We ran PET-MAD-S 1.6 calculations in UPET for 10 crystals that contain aluminium, and the table gives their density and mean nearest-neighbour distance.

```
crystal,density (g/cm³),mean nearest-neighbour distance (Å)
AlGaBN3 (P3m1),4.481,1.7320
AlIn2BN4 (Pm),5.904,1.7967
Al3Ga4N7 (R3m),4.947,1.9123
AlIn4BN6 (P3m1),6.128,1.9377
InAlN2 (I-42d),5.539,1.9656
ScAlAsP (Pmn2_1),3.230,2.4375
Al9Ir2 (P2_1/c),5.860,2.5257
AlGa6InSb6As2 (Imm2),5.294,2.5941
AlIr (CsCl type),13.511,2.5961
Al5InSb6 (Pm),4.468,2.6811
```

For the mean nearest-neighbour distance, the two ends of the table are AlGaBN3 at 1.7320 Å and Al5InSb6 at 2.6811 Å. We see no clear relation between the mean nearest-neighbour distance and the density here. For AlGa6InSb6As2 and AlIr the mean nearest-neighbour distance is almost the same, 2.5941 Å and 2.5961 Å, but the densities differ clearly, at 5.294 g/cm³ and 13.511 g/cm³.